For this exercise we calculated the work function and density of states near the Fermi level of 11 films with (110) faces with LDA, using CP2K, and collected the results in the table.

| crystal | crystal structure | film | work function (eV) | DOS within 0.2 eV of the Fermi level (states/eV per atom) |
|---|---|---|---|---|
| YCu(110) | – | 7 Å, Y at the surface | 3.442 | 0.88 |
| TiN(110) | rock salt | 5.9 Å | 3.605 | 0.48 |
| YAl(110) | CsCl type | 15.1 Å | 3.667 | 0.48 |
| YMg(110) | CsCl type | 13.4 Å | 3.925 | 1.16 |
| InSn2(110) | – | 12 Å, In at the surface | 4.128 | 0.58 |
| Si2Sn(110) | I4_1/amd | 5.2 Å | 4.410 | 0.55 |
| ZrAlC2(110) | P4/mmm | 6.8 Å | 4.553 | 0.55 |
| GeSn2(110) | – | 12 Å, Ge at the surface | 4.581 | 0.70 |
| Al2CoCu(110) | P4/mmm | 4.0 Å | 4.851 | 0.84 |
| Al2CoNi(110) | P4/mmm | 9.9 Å | 4.922 | 0.56 |
| Mo(110) | bcc | 11.2 Å | 5.088 | 0.79 |

For these crystals, the density of states near the Fermi level and the work function appear to vary independently of each other. If we take only the 3 crystals that contain yttrium, we find a mean density of states near the Fermi level of 0.84 states/eV per atom, compared with 0.63 states/eV per atom for all others.